## Calculated electron affinity, minimum direct gap and ionisation energy of films that contain zinc

The table lists the electron affinity, minimum direct gap and ionisation energy of 14 films that contain zinc, calculated with AM05 in SIESTA. Structural relaxation had been carried out separately, with PBEsol.

\begin{tabular}{lrrrrr}
\hline
crystal & crystal structure & film & electron affinity (eV) & minimum direct gap (eV) & ionisation energy (eV) \\
\hline
Sr2Zn2BiAsF2(100) & – & 8 Å, Bi at the surface & 2.27 & 0.245 & 2.52 \\
Sr2Zn2SbAsF2(100) & – & 8 Å, Sb at the surface & 2.26 & 0.732 & 3.00 \\
Sr2Zn2AsPF2(100) & – & 8 Å, P at the surface & 1.79 & 1.463 & 3.25 \\
SrZnAsF(100) & – & 8 Å, As at the surface & 1.95 & 1.394 & 3.34 \\
SrZn2Sb2(11-20) & P-3m1 & 4.5 Å & 2.61 & 1.817 & 4.06 \\
ScZn2Te3H(11-20) & P-6m2 & 5.8 Å & 4.37 & 0.753 & 5.03 \\
ZnSiN2(100) & Pna2\_1 & 13.1 Å & 3.26 & 2.221 & 5.47 \\
Zn5Te2Se2S(11-20) & R3m & 4.1 Å & 2.50 & 3.055 & 5.55 \\
Zn2CdSeS2(100) & Imm2 & 5.9 Å & 3.53 & 2.226 & 5.76 \\
ZnCdSe2(11-20) & R3m & 8.3 Å & 3.90 & 1.874 & 5.78 \\
ZnHgS2(11-20) & P3m1 & 5.9 Å & 3.76 & 2.172 & 5.94 \\
InGaZnO4(11-20) & R3m & 8.3 Å & 4.45 & 1.633 & 5.96 \\
MgZn2S3(100) & I-4m2 & 7.7 Å & 3.17 & 3.019 & 6.19 \\
Zn2GeSn2O8(100) & C2/m & 15.6 Å & 5.29 & 1.960 & 7.07 \\
\hline
\end{tabular}

As a tendency, crystals whose ionisation energy is higher also have a larger minimum direct gap. The tendency does not hold for InGaZnO4(11-20) and ZnSiN2(100): the ionisation energy of InGaZnO4(11-20) is higher (5.96 eV against 5.47 eV), but its minimum direct gap, 1.633 eV, is smaller than that of ZnSiN2(100), 2.221 eV.